For 14 crystals that contain nitrogen, the Poisson's ratio, elastic constant C11 and longitudinal speed of sound were calculated in the unnamed code at the PBEsol level and are listed in the table. Whether all of these crystals can actually be made is not settled by calculations like these. Some exist only on paper.

| crystal | structure | Poisson's ratio | C11 (GPa) | longitudinal speed of sound (km/s) |
|---|---|---|---|---|
| Ti3NbN4 | Pm-3m | 0.23 | 715.58 | 9.62 |
| TaMo2CN2 | P3m1 | 0.25 | 642.36 | 7.68 |
| HfWCN | P3m1 | 0.24 | 564.72 | 6.24 |
| Al4InN5 | R-3m | 0.20 | 514.00 | 9.48 |
| Zr2NbCN2 | P3m1 | 0.24 | 500.71 | 8.25 |
| HfTi2CN2 | I4/mmm | 0.21 | 499.28 | 7.97 |
| HfNbN2 | P6_3/mmc | 0.30 | 495.36 | 6.60 |
| ZrMoN2 | P-3m1 | 0.24 | 478.17 | 8.25 |
| HfTi2N2O | I4mm | 0.28 | 458.32 | 7.12 |
| WN | wurtzite | 0.39 | 378.24 | 5.44 |
| Ti3VAl2N2 | P3m1 | 0.20 | 335.26 | 8.64 |
| Al2Ga3InN6 | P31m | 0.27 | 328.59 | 7.58 |
| AlGaInN3 | P6_3mc | 0.29 | 283.67 | 7.02 |
| CaCuN | P6_3/mmc | 0.29 | 208.53 | 5.98 |

Sorting by longitudinal speed of sound roughly reverses the order by Poisson's ratio: a higher longitudinal speed of sound mostly goes with a lower Poisson's ratio. HfTi2N2O and HfWCN break the pattern. HfTi2N2O has the higher longitudinal speed of sound, 7.12 km/s to 6.24 km/s, but its Poisson's ratio is higher, 0.28 to 0.24.